Listed below are the calculated minimum direct gap and effective hole mass of 9 crystals that contain sodium. The calculations were done with optB88-vdW in CP2K.

| crystal | structure | minimum direct gap (eV) | hole mass (mₑ) |
|---|---|---|---|
| Na3P | ReO3 type | 0.6 | 1.399 |
| Na2GaInS4 | I-4 | 2.0 | 0.636 |
| Na2YAuCl6 | Fm-3m | 2.3 | 0.789 |
| Na2Cd3Se4 | P-43m | 0.8 | 0.291 |
| Cs2NaSbCl6 | Fm-3m | 3.2 | 2.124 |
| NaS | P6_3/mmc | 1.1 | 0.949 |
| NaInSe2 | R-3m | 1.0 | 0.645 |
| NaInS2 | R-3m | 1.9 | 0.812 |
| Na2SnPbI6 | P4/m | 1.2 | 0.205 |

No clear trend links the minimum direct gap to the effective hole mass in this table. The minimum direct gap is largest for Cs2NaSbCl6 (3.2 eV) and smallest for Na3P (0.6 eV).

Calculations of this kind do not show whether all of these crystals can be made, and some of them exist only on paper.